# Calculated density and mean nearest-neighbour distance for crystals of two elements

We ran PBE calculations in CP2K 2026.2 for 15 crystals of two elements. The table shows the resulting density and mean nearest-neighbour distance. The mean atomic mass does not come from the calculations. You can get it from the formula alone.

| crystal | density (g/cm³) | mean atomic mass (u) | mean nearest-neighbour distance (Å) |
|---|---|---|---|
| KSn (Cmcm) | 3.102 | 78.90 | 3.327 |
| NiSi (Cmmm) | 6.272 | 43.39 | 2.461 |
| Si5C3 (P3m1) | 3.129 | 22.06 | 1.891 |
| AuW (CsCl type) | 18.834 | 190.41 | 2.794 |
| SiC3 (P-4m2) | 3.295 | 16.03 | 1.698 |
| AlCu (P4/mmm) | 5.582 | 45.26 | 2.601 |
| CO2 (P6_222) | 2.933 | 14.67 | 1.401 |
| TiSe (NiAs type) | 6.052 | 63.42 | 2.613 |
| Nb2S5 (Cmmm) | 3.317 | 49.44 | 2.394 |
| TiPd3 (Cu3Au type) | 10.037 | 91.78 | 2.780 |
| Nb3Te4 (P6_3/m) | 6.949 | 112.73 | 2.822 |
| RuW (Imma) | 15.722 | 142.45 | 2.756 |
| Si9Ge7 (P3m1) | 3.615 | 47.57 | 2.410 |
| TaAs2 (P6_222) | 10.756 | 110.26 | 2.808 |
| CO2 (P3_221) | 3.291 | 14.67 | 1.408 |

Of all crystals in the table, AuW has the highest density (18.834 g/cm³). CO2 (P6_222) has the lowest density (2.933 g/cm³). Crystals with a higher density tend to have a higher mean atomic mass as well. Not all crystals follow it. NiSi has a higher density than KSn, 6.272 g/cm³ versus 3.102 g/cm³. Its mean atomic mass, however, is lower: 43.39 u versus 78.90 u. The volume per atom is 42.24 Å³ for KSn and 11.49 Å³ for NiSi. This explains why KSn is less dense, even with heavier atoms. Density is mass per atom divided by volume per atom.

Measured volumes are usually slightly smaller than those from PBE. This makes the calculated densities slightly too low.